Distance to the site's neighbours, change in volume per atom and density of states near the Fermi level for point defects in crystals that contain iridium

Each row holds one of 14 point defects in crystals that contain iridium. The columns give the distance to the site's neighbours, change in volume per atom and density of states near the Fermi level, calculated with r2SCAN in VASP.

| crystal | crystal structure | defect | mean distance to neighbours (Å) | change in volume (%) | DOS within 0.4 eV of the Fermi level (states/eV per atom) |
|---|---|---|---|---|---|
| TaAl4Ir5 | P4/mmm | Nb-doped, cell of 40 atoms | 2.868 | 0.017 | 0.192 |
| Ir2Si3 | P-3m1 | Ge-doped, cell of 30 atoms | 2.551 | 0.773 | 0.217 |
| NiIrSi2 | Pmn2_1 | 25% Cu | 2.555 | -1.387 | 0.231 |
| LiBeCuIr | F-43m | Zn-doped, cell of 32 atoms | 2.449 | 0.733 | 0.233 |
| LaIr3B2 | P6/mmm | 25% Ba | 3.220 | 0.254 | 0.251 |
| PdIrSi2 | Pmm2 | 8.33% Ga | 2.727 | 0.398 | 0.287 |
| LaIrSi3 | I4mm | 16.7% Al | 2.642 | 1.679 | 0.299 |
| IrRuO4 | Cmmm | Nb-doped, cell of 24 atoms | 1.982 | 1.577 | 0.472 |
| IrO2 | Pa-3 | 12.5% Al | 1.942 | -1.981 | 0.566 |
| YIr2 | cubic Laves | Ag-doped, cell of 24 atoms | 2.721 | 0.759 | 0.647 |
| V3Ir | Pm-3n | 12.5% Ni | 2.638 | -0.791 | 0.789 |
| ThIr2 | cubic Laves | Ta-doped, cell of 24 atoms | 3.126 | -1.605 | 0.835 |
| Hf2Ir | I4/mcm | 12.5% Ag | 2.840 | 0.355 | 0.907 |
| Ir | fcc | 6.25% Ag | 2.774 | 1.042 | 0.930 |

These data show no clear dependence of the density of states near the Fermi level on the distance to the site's neighbours.